Distance to the site's neighbours and change in volume per atom for a set of germanium-doped crystals

We calculated the distance to the site's neighbours and change in volume per atom of 10 germanium-doped crystals with PET-MAD-S 1.6 in UPET 0.3.1 and give the results in the table.

```
crystal    crystal structure                                                                defect  mean distance to neighbours (Å)  change in volume (%)
Sb                      R-3m                                            Ge-doped, cell of 32 atoms                            3.096                -0.837
Al8Mo3                  C2/m                                            Ge-doped, cell of 33 atoms                            2.764                -0.248
ScAlAs2                 R-3m                                            Ge-doped, cell of 28 atoms                            2.731                 0.775
GaInAs2                 P3m1  Ge-doped, −1.5% biaxial strain in the (0001) plane, cell of 36 atoms                            2.504                 0.120
Al3InSbP3               Pmm2                                            Ge-doped, cell of 32 atoms                            2.382                -1.391
Ga5AsP4                  R3m                                            Ge-doped, cell of 30 atoms                            2.366                 0.182
Al2GaP3                 Imm2     Ge-doped, −2% biaxial strain in the (100) plane, cell of 30 atoms                            2.330                 0.027
BAs              zinc blende                                            Ge-doped, cell of 54 atoms                            2.319                 2.104
AlN                 P6_3/mmc                                            Ge-doped, cell of 32 atoms                            1.963                 1.048
ZnAlInO4                 R3m                                            Ge-doped, cell of 28 atoms                            1.867                 0.916
```

No crystal here has a change in volume per atom above that of Ge-doped BAs, which is 2.104 %, and none has one below that of Ge-doped Al3InSbP3, which is -1.391 %. As a tendency, the crystals with the larger distances to the site's neighbours are those with the smaller changes in volume per atom, with some exceptions. This does not hold for Ge-doped ScAlAs2 against Ge-doped Al2GaP3. With 2.731 Å its distance to the site's neighbours is larger than the 2.330 Å of Ge-doped Al2GaP3, but its change in volume per atom is larger: 0.775 % compared with 0.027 %. Averaged over the 3 crystals that contain phosphorus, the change in volume per atom is -0.394 %. Over the rest it is 0.554 %. The distance to the site's neighbours is almost equal for Ge-doped Al2GaP3 (2.330 Å) and Ge-doped BAs (2.319 Å), but the change in volume per atom is 0.027 % for the first and 2.104 % for the second.